The band gap on the k-point mesh and net spin moment per atom shown here for 16 crystals that contain tantalum come from r2SCAN calculations run in VASP 6.6.1. Before these calculations, all structures were relaxed with PBE+U. Gaps under 0.1 eV are given as zero. Unlike the other columns, the mean atomic mass comes directly from the formula.

```
crystal      structure  gap on the k-point mesh (eV)  mean atomic mass (u)  net moment per atom (μB)
Sr2TaNiO6        Fm-3m                           0.0                    51                      0.10
Ta3V4ReO20          Pm                           0.0                    45                      0.07
Ca3TaNiO7         I4mm                           0.0                    39                      0.08
TaMn2RuO8         Imm2                           0.1                    43                      0.25
Ba3TaCrO7         I4mm                           0.2                    63                      0.00
CsTa3Co2O10     P4/mmm                           0.3                    60                      0.38
Ta2CdFeO7         Ima2                           0.3                    58                      0.00
TaCoO4          I4_1md                           0.8                    51                      0.00
Ta2Fe2O7      I4_1/amd                           1.0                    53                      0.00
TaCrO3F2          Cmcm                           1.2                    46                      0.43
CsTa2CrO7       Pmc2_1                           1.7                    60                      0.27
NaTaCoO4        P4_322                           2.0                    47                      0.00
RbTaFe2O6         Imm2                           2.1                    47                      0.00
Ta2Ni3O8           P-1                           2.3                    51                      0.46
NaTaNiO4        P4_322                           2.9                    47                      0.29
Sr3Ta2NiO9       P-3m1                           3.1                    55                      0.13
```

Of the crystals in the table, 3 contain iron. Their mean net spin moment per atom is 0.00 μB, while the remaining ones average 0.19 μB. Net spin moment per atom shows no clear dependence on band gap on the k-point mesh here.